Listed below are 10 crystals of space group C2/m that contain platinum with their minimum optical phonon frequency, lattice parameter a and transverse speed of sound. All values were computed with SevenNet-l3i5 using SevenNet 0.13.0.

```
crystal    min. optical phonon at Γ (cm⁻¹)   a (Å)  transverse speed of sound (km/s)
Ni5Pt                                   75  13.100                               2.5
Sr2PtSO6                                98   9.889                               2.4
CoNi2Pt3                                80   8.623                               2.2
Hf4ZnPt                                 49  11.630                               1.5
Sr2PtSeO6                               77  10.306                               2.0
Ni2PdPt                                 96   8.563                               2.2
Cu2PdPt                                 95   8.686                               2.1
MgHf4Pt                                 39  11.644                               1.4
Fe9CoPt2                                24   8.397                               1.9
AgPt2Ir                                 59   9.282                               1.6
```

Where the minimum optical phonon frequency is higher, the transverse speed of sound is mostly higher too. Cu2PdPt and Ni5Pt depart from this. Cu2PdPt has the higher minimum optical phonon frequency (95 cm⁻¹ against 75 cm⁻¹), yet its transverse speed of sound is lower (2.1 km/s against 2.5 km/s). The minimum optical phonon frequency ranges from 24 cm⁻¹ for Fe9CoPt2 to 98 cm⁻¹ for Sr2PtSO6.